The table below gives the elastic constant C44, Young's modulus and elastic constant C12 for 16 crystals of four elements. All values were obtained from PBE calculations carried out in the unnamed plane-wave code.

| crystal | C44 (GPa) | Young's modulus (GPa) | C12 (GPa) |
|---|---|---|---|
| TaW2MoN4 (P3m1) | 213.53 | 544 | 216 |
| Na4MgTe2Cl2 (I4/mmm) | 11.80 | 33 | 22 |
| Mg4Si3SnN8 (R3m) | 52.15 | 177 | 87 |
| Mg2Cd4TeS5 (P3m1) | 14.04 | 45 | 37 |
| Zn4Cd3HgSe8 (R3m) | 17.22 | 51 | 34 |
| LiGe2BiO6 (P4/mmm) | 99.47 | 235 | 103 |
| KLaSn2O6 (Fm-3m) | 78.34 | 218 | 81 |
| AlGaIn2Sb4 (P3m1) | 18.80 | 57 | 28 |
| CdHgTeSe (P3m1) | 10.96 | 35 | 32 |
| ZrNbCN (P3m1) | 108.71 | 375 | 155 |
| Si2Ge2PbC (P3m1) | 4.01 | 43 | 52 |
| ZnIn2GeO6 (P-6m2) | 56.14 | 109 | 144 |
| Y2Sc6CN (Fm-3m) | 28.01 | 63 | 63 |
| Sc3Al2GaN6 (R3) | 63.20 | 166 | 112 |
| CaCdPF (P4/nmm) | 13.89 | 59 | 29 |
| ScAl2InN4 (P3m1) | 53.55 | 174 | 106 |

A higher elastic constant C44 is, for most of the crystals, accompanied by a higher Young's modulus. This trend is not without exceptions. Na4MgTe2Cl2 has a higher elastic constant C44 than Si2Ge2PbC (11.80 GPa against 4.01 GPa), yet its Young's modulus is lower (33 GPa against 43 GPa). The Young's modulus ranges from 33 GPa for Na4MgTe2Cl2 to 544 GPa for TaW2MoN4.